## Calculated density and volume per atom: crystals of four elements

The table below collects the density and volume per atom for 10 crystals of four elements, computed with PET-MAD-S 1.6+D3(BJ) in UPET 0.3.1. As for the mean atomic mass, that's read straight off the formula rather than computed.

| crystal | structure | mean atomic mass (u) | density (g/cm³) | volume per atom (Å³) |
|---|---|---|---|---|
| YGaInN3 | Cc | 52.58 | 6.00 | 14.5 |
| AlIn3Sb2P2 | Amm2 | 84.61 | 4.98 | 28.2 |
| MgCdH4O4 | C2/m | 20.47 | 3.85 | 8.8 |
| AgBiCl2O | Cmcm | 80.75 | 6.43 | 20.9 |
| YAl2GaN4 | Pmm2 | 33.58 | 5.44 | 10.3 |
| In2CuAgSe4 | Aem2 | 89.62 | 5.75 | 25.9 |
| ZnGaTlO4 | R3m | 57.64 | 7.90 | 12.1 |
| Cs2CdPbCl6 | P4/mmm | 79.81 | 4.10 | 32.3 |
| Sr2MgWO6 | P4/mbm | 47.94 | 6.38 | 12.5 |
| Cs2InAgBr6 | Fm-3m | 96.79 | 4.87 | 33.0 |

Knowing the density of one of these crystals wouldn't let us guess its volume per atom with any confidence. Here the relation is simple. Density equals mean atomic mass over volume per atom, and with u and Å³ the factor 1.6605 converts the result to g/cm³.